Crystals of space group R-3m: formation energy and mean nearest-neighbour distance

The formation energy and mean nearest-neighbour distance of 10 crystals of space group R-3m were calculated with rev-vdW-DF2, using VASP 6.6.1, and are given in the table. Mean atomic mass is taken from the formula alone.

| crystal | formation energy (eV/atom) | mean atomic mass (u) | mean nearest-neighbour distance (Å) |
|---|---|---|---|
| TaGe | 0.46 | 127 | 2.708 |
| GaPbTe | -0.02 | 135 | 2.739 |
| InPbTe | -0.03 | 150 | 2.925 |
| AlPbTe | -0.04 | 121 | 2.739 |
| NiSb2Te4 | -0.07 | 116 | 2.866 |
| GeSb2S4 | -0.15 | 63 | 2.550 |
| Sb4Te5Se | -0.16 | 120 | 3.036 |
| SnTe | -0.25 | 123 | 2.967 |
| MnBi2Se4 | -0.35 | 113 | 2.799 |
| Ti2PTe2 | -0.95 | 76 | 2.597 |

Formation energy tends to be higher where mean atomic mass is higher. Compare SnTe and NiSb2Te4. SnTe has a higher mean atomic mass (123 u vs 116 u), but its formation energy is lower: -0.25 eV/atom vs -0.07 eV/atom. Down the group, formation energy does not change in one direction: AlPbTe -0.04 eV/atom, GaPbTe -0.02 eV/atom, InPbTe -0.03 eV/atom. TaGe has the highest formation energy at 0.46 eV/atom. Ti2PTe2 has the lowest formation energy at -0.95 eV/atom.